The table below gives calculated change in volume per atom and distance to the site's neighbours for 11 point defects in crystals that contain gallium, obtained with PBE as implemented in VASP 6.6.1.

```json
[
  {"crystal": "Ga4P3N", "crystal structure": "P-43m", "defect": "Si-doped, cell of 32 atoms", "change in volume (%)": 3.736, "mean distance to neighbours (Å)": 2.421},
  {"crystal": "GaInAsP", "crystal structure": "Cm", "defect": "12.5% Te", "change in volume (%)": 2.668, "mean distance to neighbours (Å)": 2.782},
  {"crystal": "ScGaN2", "crystal structure": "R-3m", "defect": "Sn-doped, cell of 28 atoms", "change in volume (%)": 1.974, "mean distance to neighbours (Å)": 2.207},
  {"crystal": "Sc3AlGa2N6", "crystal structure": "P3m1", "defect": "Cd-doped, cell of 36 atoms", "change in volume (%)": 1.907, "mean distance to neighbours (Å)": 2.276},
  {"crystal": "Ga5In2As2P5", "crystal structure": "R3m", "defect": "25% Se", "change in volume (%)": 1.564, "mean distance to neighbours (Å)": 2.577},
  {"crystal": "ScGaO3", "crystal structure": "R3c", "defect": "Si-doped, cell of 40 atoms", "change in volume (%)": 0.632, "mean distance to neighbours (Å)": 1.854},
  {"crystal": "Al4GaSb5", "crystal structure": "R3m", "defect": "Zn-doped, cell of 40 atoms", "change in volume (%)": -0.274, "mean distance to neighbours (Å)": 2.660},
  {"crystal": "AlGa2P3", "crystal structure": "P3m1", "defect": "Zn-doped, cell of 24 atoms", "change in volume (%)": -0.297, "mean distance to neighbours (Å)": 2.377},
  {"crystal": "Al3Ga3AsN5", "crystal structure": "Cm", "defect": "16.7% Zn", "change in volume (%)": -0.541, "mean distance to neighbours (Å)": 2.056},
  {"crystal": "Ga2BiSb", "crystal structure": "I-42d", "defect": "Sn-doped, cell of 32 atoms", "change in volume (%)": -0.722, "mean distance to neighbours (Å)": 2.671},
  {"crystal": "Al2GaSb2As", "crystal structure": "P3m1", "defect": "Si-doped, cell of 24 atoms", "change in volume (%)": -2.484, "mean distance to neighbours (Å)": 2.442}
]
```

Within this table, change in volume per atom and distance to the site's neighbours show no clear relationship.